For 10 crystals that contain manganese, maximum atomic spin moments were computed at the LDA level using VASP and are summarized in the table. Structural relaxation was performed with PBEsol before the property calculations. Mean atomic masses are derived from the formulae and do not result from the calculations.

\begin{tabular}{lrrr}
\hline
crystal & structure & max. spin moment of an atom (μB) & mean atomic mass (u) \\
\hline
MnFe2Ni5Pd4 & Pmm2 & 3.35 & 73.8 \\
BaMn2Sb2 & I4/mmm & 3.12 & 98.1 \\
MnCoNi6 & Amm2 & 2.77 & 58.3 \\
MnN & I4/mmm & 2.64 & 34.5 \\
Mn3Fe3Ge2 & Pmmm & 2.22 & 59.7 \\
MnMoN2 & P-6m2 & 2.05 & 44.7 \\
MnFe3 & Fm-3m & 2.00 & 55.6 \\
Mn2FeSn & Ama2 & 1.67 & 71.1 \\
HfMn3Fe3Ge6 & P2 & 1.64 & 72.8 \\
CaZrMn2Co2 & Imm2 & 1.54 & 59.8 \\
\hline
\end{tabular}

Within this table, maximum atomic spin moment does not follow mean atomic mass in any evident way. Such calculations give no indication of whether every crystal here can be made. Some are hypothetical.